A table of band gaps for crystals of space group P4mm that contain oxygen

The table lists the band gaps of 11 crystals of space group P4mm that contain oxygen, calculated with LDA in GPAW. The calculations used crystal structures that had been relaxed beforehand with r2SCAN. The mean atomic mass in the table is not a calculated result but follows directly from the formula.

| crystal | band gap (eV) | mean atomic mass (u) |
|---|---|---|
| MgTiO3 | 2.8 | 24 |
| MgZrO3 | 2.3 | 33 |
| BaTiO3 | 1.6 | 47 |
| WMoO6 | 0.0 | 47 |
| MgHfO3 | 2.0 | 50 |
| Ba2ZrTiO6 | 2.3 | 51 |
| Ti2SnPbO6 | 0.9 | 52 |
| PbTiO3 | 1.7 | 61 |
| ZrTiPb2O6 | 2.3 | 65 |
| HfTiPb2O6 | 2.4 | 74 |
| HfSnPb2O6 | 2.3 | 81 |

Among these crystals, the band gap is largest for MgTiO3 (2.8 eV) and smallest for WMoO6 (0.0 eV). In this table, the mean atomic mass and the band gap show no clear relation.